Computed band gap, longitudinal speed of sound, shear modulus and bulk modulus across crystals that contain gallium

This table covers 16 crystals that contain gallium. It shows band gap, longitudinal speed of sound, shear modulus and bulk modulus. Each value is an LDA result from CP2K 2026.2.

| crystal | structure | band gap (eV) | longitudinal speed of sound (km/s) | shear modulus (GPa) | bulk modulus (GPa) |
|---|---|---|---|---|---|
| GaBP2 | P3m1 | 0.25 | 7.732 | 86 | 116.49 |
| Ga4P3N | P-43m | 0.00 | 6.347 | 61 | 105.29 |
| Al2GaInS6 | R3 | 1.60 | 6.305 | 45 | 98.11 |
| GaInN2 | P3m1 | 0.39 | 6.271 | 75 | 163.30 |
| Al2GaAs2P | P3m1 | 1.23 | 5.977 | 46 | 78.78 |
| Ga4AsP3 | P-43m | 1.15 | 5.869 | 54 | 85.64 |
| GaInS3 | R32 | 0.30 | 5.238 | 29 | 91.68 |
| Al2Ga2SbAs3 | Cmm2 | 0.48 | 5.090 | 41 | 68.50 |
| AlGaIn2As2P2 | Fmm2 | 0.67 | 5.090 | 38 | 72.53 |
| Ga3SbAs2 | P3m1 | 0.00 | 4.604 | 39 | 65.67 |
| Al2GaInSb2As2 | Pm | 0.21 | 4.584 | 33 | 60.29 |
| AlGaAg2Se4 | I-4 | 0.57 | 4.127 | 20 | 66.95 |
| AlGaIn2Sb3As | Amm2 | 0.00 | 4.076 | 28 | 53.36 |
| Ga3InSb4 | P-43m | 0.00 | 3.995 | 29 | 52.78 |
| AlGaIn2Bi2As2 | Pmm2 | 0.00 | 3.665 | 25 | 52.16 |
| GaAgTe2 | I-42d | 0.25 | 3.616 | 20 | 53.59 |

Compare Al2GaInS6 with GaInN2. Their longitudinal speed of sound values, 6.305 km/s and 6.271 km/s, nearly match. Their shear modulus values, 45 GPa and 75 GPa, clearly do not. Look at longitudinal speed of sound and shear modulus side by side. A higher longitudinal speed of sound usually comes with a higher shear modulus. One exception is GaInS3 compared with Ga3SbAs2. The longitudinal speed of sound of GaInS3 is higher (5.238 km/s against 4.604 km/s). Its shear modulus, 29 GPa, is still lower than the 39 GPa of Ga3SbAs2. The 5 crystals that contain phosphorus have a mean shear modulus of 57 GPa. The others average 35 GPa.

Usually, LDA gives band gaps that are smaller than the measured ones.